Below are 13 crystals of space group I-4 that contain oxygen with their bulk modulus, longitudinal speed of sound, elastic constant C11 and maximum zone-centre phonon frequency without LO shift, all computed at the SevenNet-l3i5 level using SevenNet.

```
crystal	bulk modulus (GPa)	longitudinal speed of sound (km/s)	C11 (GPa)	max. phonon at Γ, no LO shift (cm⁻¹)
ZrHfGe2O8	212.0	6.792	376.3	747.0
Zn4SiGeO8	125.3	6.163	156.7	849.8
SiGePb2O8	107.0	4.304	214.1	806.9
ScSbO4	19.2	3.725	34.6	855.0
YMg4NbO8	80.8	5.952	105.4	798.4
Mg4NbInO8	80.9	5.736	104.1	798.0
GeCO4	55.2	5.398	112.6	943.7
HfGe2SnO8	194.0	6.151	361.3	756.4
Hf2SiGeO8	225.4	6.601	385.8	813.5
W2SiGeO8	242.4	6.432	372.2	772.7
YNbGe2O8	187.1	6.912	334.6	742.8
Mg4ScNbO8	83.6	6.282	105.3	813.8
BaSrTiSnO6	151.0	6.557	264.7	756.9
```

Of all entries, W2SiGeO8 has the highest bulk modulus, at 242.4 GPa, and ScSbO4 the lowest, at 19.2 GPa. On the whole, entries whose bulk modulus is higher also show a higher elastic constant C11. Despite a bulk modulus of 80.9 GPa, higher than the 55.2 GPa of GeCO4, Mg4NbInO8 has an elastic constant C11 of 104.1 GPa, which is lower than the 112.6 GPa of GeCO4. For the 3 crystals that contain hafnium, the mean bulk modulus is 210.5 GPa, compared with 113.2 GPa for all other entries.